The electron affinity and ionisation energy of films with (110) faces

The table collects calculated electron affinity and ionisation energy for 10 films with (110) faces. The method was HSE06, and the program VASP. All structures had first been relaxed with PBE, and the calculations were then done on them.

| crystal | crystal structure | film | electron affinity (eV) | ionisation energy (eV) |
|---|---|---|---|---|
| Si(110) | diamond | 17.4 Å, H-capped | 3.54 | 5.045 |
| CdO(110) | zinc blende | 10.9 Å | 5.10 | 6.601 |
| GaP(110) | zinc blende | 5.8 Å | 4.72 | 5.846 |
| InCuSe2(110) | I-42d | 8.3 Å | 4.22 | 5.710 |
| SiGe(110) | zinc blende | 6.0 Å, H-capped | 2.89 | 5.185 |
| ScAlN2(110) | P4/mmm | 8.7 Å | 1.84 | 4.302 |
| SiGeSn2(110) | Imm2 | 12.4 Å, H-capped | 3.83 | 4.970 |
| HgSe(110) | zinc blende | 6.7 Å | 4.49 | 5.877 |
| Ga2BiSb(110) | I-42d | 6.7 Å | 4.23 | 4.613 |
| GaCuSe2(110) | I-42d | 6.0 Å | 4.43 | 6.066 |

Looking down the column for ionisation energy, we find the highest value for CdO(110) (6.601 eV) and the lowest for ScAlN2(110) (4.302 eV). On the whole, the electron affinity is larger where the ionisation energy is higher, though the tendency is not without exceptions. Compare SiGe(110) with Ga2BiSb(110). The ionisation energy of SiGe(110) is 5.185 eV, that of Ga2BiSb(110) 4.613 eV, and yet the electron affinity of SiGe(110) (2.89 eV) is smaller than that of Ga2BiSb(110) (4.23 eV). If we separate the 3 crystals that contain selenium from the rest, we find a mean ionisation energy of 5.884 eV for them and of 5.223 eV for the others.